# Computed densities of states near the Fermi level for a set of crystals of four elements

For 13 crystals of four elements, we report the densities of states near the Fermi level as obtained from calculations with PBE+SOC, run in GPAW. The geometries come from an earlier relaxation with PBEsol and were kept as they were for the present calculations. The mean atomic mass is included for reference and comes from the formula, not from the calculations.

```
crystal,mean atomic mass (u),DOS within 0.2 eV of the Fermi level (states/eV per atom)
HfRuMoN3 (I4mm),70,0.73
RuWCN (P-6m2),78,0.67
Ta4PtSnC4 (P3m1),109,0.57
Lu4Ag2AuIr (R-3m),163,0.56
NiAuPdSn (P3m1),120,0.52
TaNbW2Mo4 (R-3m),128,0.47
Ti4AlSnC2 (P-6m2),45,0.35
Pd2Pt2SiGe (Pmmm),117,0.32
CaGaAgSb2 (P3m1),92,0.28
NbW2CN2 (P-6m2),83,0.28
NbWSi2Ge2 (Cm),80,0.27
Ba2HfTiSe6 (P-3m1),97,0.27
AlInB2Sb4 (Cm),81,0.12
```

The density of states near the Fermi level ranges from 0.12 states/eV per atom for AlInB2Sb4 up to 0.73 states/eV per atom for HfRuMoN3. There is no evident connection between the density of states near the Fermi level and the mean atomic mass of the crystals listed here. The density of states near the Fermi level hardly separates Ta4PtSnC4 (0.57 states/eV per atom) from Lu4Ag2AuIr (0.56 states/eV per atom), while the mean atomic mass does: 109 u against 163 u. Taken together, the 3 crystals in the table that contain nitrogen reach a mean density of states near the Fermi level of 0.56 states/eV per atom, while the others average 0.37 states/eV per atom.